Quasiparticle mass enhancement and maximum lasting d-shell moment for a set of crystals that contain molybdenum

Calculations with PBEsol+DMFT in w2dynamics 1.1.5 on the bands of Quantum ESPRESSO 7.5 were carried out for 18 crystals that contain molybdenum. The table gives the resulting quasiparticle mass enhancement and maximum lasting d-shell moment. The crystal structures were relaxed beforehand with r2SCAN. DMFT describes the paramagnet at 600 K.

| crystal | mass enhancement | max. lasting moment of a d shell (μB) |
|---|---|---|
| WMo (Cmmm) | 1.052 | 0.0 |
| Nb2Mo2CN3 (P3m1) | 1.089 | 0.1 |
| NbMoAs4 (P2/c) | 1.101 | 0.1 |
| W3MoN4 (P-6m2) | 1.041 | 0.1 |
| NbMoN (P4/nmm) | 1.096 | 0.1 |
| Ru2WMo (P4/mmm) | 1.143 | 0.1 |
| WMoN (Imma) | 1.087 | 0.1 |
| TaMoCN (R3m) | 1.121 | 0.1 |
| VMo4Si2Ge (I4/mcm) | 1.151 | 0.2 |
| Ba2TiMoO6 (Fm-3m) | 2.548 | 1.4 |
| TiV3Mo8 (P-4m2) | 1.420 | 0.9 |
| AlCuMo (Imma) | 1.102 | 0.1 |
| Mo3Ge (P6_3/mmc) | 1.117 | 0.1 |
| Mo2Si (P-62m) | 1.121 | 0.1 |
| Ti3MoSi2 (Fmm2) | 1.160 | 0.1 |
| TaW5Mo2 (I4/mmm) | 1.022 | 0.0 |
| TaAlMoC (P-6m2) | 1.063 | 0.1 |
| TiAlMo2C2 (P6_3/mmc) | 1.117 | 0.1 |

The largest quasiparticle mass enhancement in the table belongs to Ba2TiMoO6, at 2.548. The smallest belongs to TaW5Mo2, at 1.022. A larger maximum lasting d-shell moment generally goes together with a larger quasiparticle mass enhancement in this table. Comparing W3MoN4 with WMo gives a counterexample. The maximum lasting d-shell moment is larger for W3MoN4 (0.1 μB against 0.0 μB), while the quasiparticle mass enhancement is smaller (1.041 against 1.052). The 4 crystals that contain titanium have a mean quasiparticle mass enhancement of 1.561, the remaining ones a mean of 1.093.

Whether each of these crystals can be made is not settled by such calculations, and several exist only on paper.